VASP 6.6.1 was used with PBE to calculate the formation energy and density of the 13 crystals of space group Pm-3m tabulated below.

| crystal | formation energy (eV/atom) | density (g/cm³) |
|---|---|---|
| Sr7CaSn8O24 | -2.16 | 6.0 |
| Zn3CdF8 | -2.14 | 5.5 |
| Sc4Se3N | -1.34 | 4.8 |
| La3CoBr3 | -1.20 | 5.4 |
| Mg3PbS4 | -1.05 | 4.1 |
| MgSn3Se4 | -0.58 | 5.5 |
| MgNi3B | -0.27 | 6.1 |
| Cr3GaN | -0.25 | 7.1 |
| InNi3N | -0.09 | 8.7 |
| Ga3AlAs4 | -0.06 | 5.7 |
| GaW3N | 0.13 | 15.1 |
| Ru4C | 0.38 | 10.8 |
| Pt4C | 0.46 | 18.2 |

Of the crystals listed, Mg3PbS4 has the lowest density (4.1 g/cm³) and Pt4C the highest (18.2 g/cm³). There is a broad tendency for a higher formation energy to go with a higher density. One counter-example is Mg3PbS4, whose formation energy of -1.05 eV/atom is higher than the -2.16 eV/atom of Sr7CaSn8O24. Even so, its density is lower, at 4.1 g/cm³ compared with 6.0 g/cm³.